## Point defects in crystals that contain germanium: gap between filled and empty levels and maximum atomic spin moment

The table below lists 10 point defects in crystals that contain germanium with their gap between filled and empty levels and maximum atomic spin moment. All values were calculated with PBE+D3(BJ) in SIESTA. We did not relax the structures with the same method. They had already been relaxed with PBEsol.

| crystal | crystal structure | defect | gap between filled and empty levels (eV) | max. spin moment of an atom (μB) |
|---|---|---|---|---|
| Si3Ge2SnN8 | Pm | Si vacancy (site 3 of 3), cell of 27 atoms | 0.000 | 0.98 |
| Si5GeN8 | I-4 | C-doped, cell of 28 atoms | 0.922 | 0.65 |
| Ge2SiN4 | Pm | C-doped, cell of 28 atoms | 0.665 | 0.59 |
| Mg2GeSnO6 | R3 | Sn vacancy, cell of 39 atoms | 0.000 | 0.58 |
| MgGeN2 | P3m1 | Mg vacancy, cell of 35 atoms | 0.223 | 0.56 |
| GeSn3O8 | Cmmm | Sn vacancy (site 1 of 2), cell of 23 atoms | 0.000 | 0.56 |
| Si2GeN4 | Pm | C-doped, cell of 28 atoms | 0.580 | 0.54 |
| MgZnGe2O6 | R3 | Au-doped, cell of 40 atoms | 0.000 | 0.49 |
| Si2Ge3SnN8 | Imm2 | B-doped, cell of 28 atoms | 0.000 | 0.40 |
| SiGe5N8 | Pm | N vacancy (site 2 of 8), cell of 27 atoms | 0.120 | 0.25 |

C-doped Ge2SiN4 and the Sn vacancy in Mg2GeSnO6 have nearly the same maximum atomic spin moment (0.59 μB and 0.58 μB), but their gap between filled and empty levels differs clearly: 0.665 eV against 0.000 eV. Knowing the maximum atomic spin moment of one of these crystals tells you little about its gap between filled and empty levels. Taking only the 4 crystals that contain tin, the mean gap between filled and empty levels comes to 0.000 eV. The rest of the table gives 0.418 eV.